**Mean nearest-neighbour distance, Young's modulus and bulk modulus across a set of crystals that contain tin**

Here we collect 7 crystals that contain tin and list their mean nearest-neighbour distance, Young's modulus and bulk modulus. All values were calculated with PET-OMat-S, using UPET.

| crystal | structure | mean nearest-neighbour distance (Å) | Young's modulus (GPa) | bulk modulus (GPa) |
|---|---|---|---|---|
| Mn2CoCuSn2 | P-6m2 | 2.59 | 40.86 | 95.5 |
| SiSn3 | P-4m2 | 2.72 | 64.03 | 41.2 |
| Ge7Sn5 | P3 | 2.60 | 72.78 | 47.1 |
| Th3Co3Sn2Pb | Amm2 | 2.82 | 118.87 | 104.5 |
| Si21GeSn2 | Cm | 2.39 | 130.06 | 78.7 |
| Co3Mo3Si2Sn2 | Pm | 2.37 | 150.74 | 153.1 |
| FeRu2Sn | Heusler | 2.70 | 220.61 | 199.0 |

Knowing the Young's modulus of a crystal here tells you little about its mean nearest-neighbour distance.